A table of 12 point defects in crystals that contain selenium is given below, with the maximum shift of a host atom and maximum gap near the Fermi level of each. These quantities were computed with r2SCAN+D3(BJ), and VASP was used for the calculations.

<table>
<tr><th>crystal</th><th>crystal structure</th><th>defect</th><th>max. shift of a host atom (Å)</th><th>max. gap near the Fermi level (eV)</th></tr>
<tr><td>In2SeS</td><td>P-3m1</td><td>In-on-S antisite, cell of 32 atoms</td><td>0.167</td><td>0.54</td></tr>
<tr><td>Hf3Se5S</td><td>P3m1</td><td>Se-on-S antisite, cell of 36 atoms</td><td>0.038</td><td>0.75</td></tr>
<tr><td>PtSn3Se8</td><td>P2/m</td><td>Pt interstitial, cell of 25 atoms</td><td>0.557</td><td>0.22</td></tr>
<tr><td>HfSnSe4</td><td>P-3m1</td><td>Se vacancy (next to 3 Sn), cell of 23 atoms</td><td>0.586</td><td>0.44</td></tr>
<tr><td>PtSnSe2S2</td><td>P3m1</td><td>Se-on-Pt antisite, cell of 24 atoms</td><td>0.178</td><td>0.27</td></tr>
<tr><td>Sb6Te8Se</td><td>Cm</td><td>Se-on-Te antisite (site 4 of 5), cell of 30 atoms</td><td>0.062</td><td>0.33</td></tr>
<tr><td>SiSe2</td><td>P2_1/c</td><td>Se vacancy (site 4 of 4), cell of 23 atoms</td><td>0.532</td><td>2.43</td></tr>
<tr><td>SbSeI</td><td>Pnma</td><td>I interstitial, cell of 25 atoms</td><td>1.654</td><td>0.50</td></tr>
<tr><td>Sb2Se3</td><td>Pnma</td><td>Se vacancy (2-fold site), cell of 39 atoms</td><td>0.190</td><td>0.42</td></tr>
<tr><td>Ga7InTe3Se5</td><td>P3m1</td><td>Te-on-Se antisite (site 1 of 5), cell of 48 atoms</td><td>0.100</td><td>0.66</td></tr>
<tr><td>InSe</td><td>R3m</td><td>In-on-Se antisite (site 2 of 2), cell of 28 atoms</td><td>0.202</td><td>0.43</td></tr>
<tr><td>W2TeSeS2</td><td>P3m1</td><td>Te vacancy, cell of 23 atoms</td><td>0.129</td><td>0.34</td></tr>
</table>

The maximum shift of a host atom ranges from 0.038 Å for the Se-on-S antisite in Hf3Se5S to 1.654 Å for the I interstitial in SbSeI. If the maximum gap near the Fermi level and the maximum shift of a host atom of the crystals are compared, no clear pattern is found.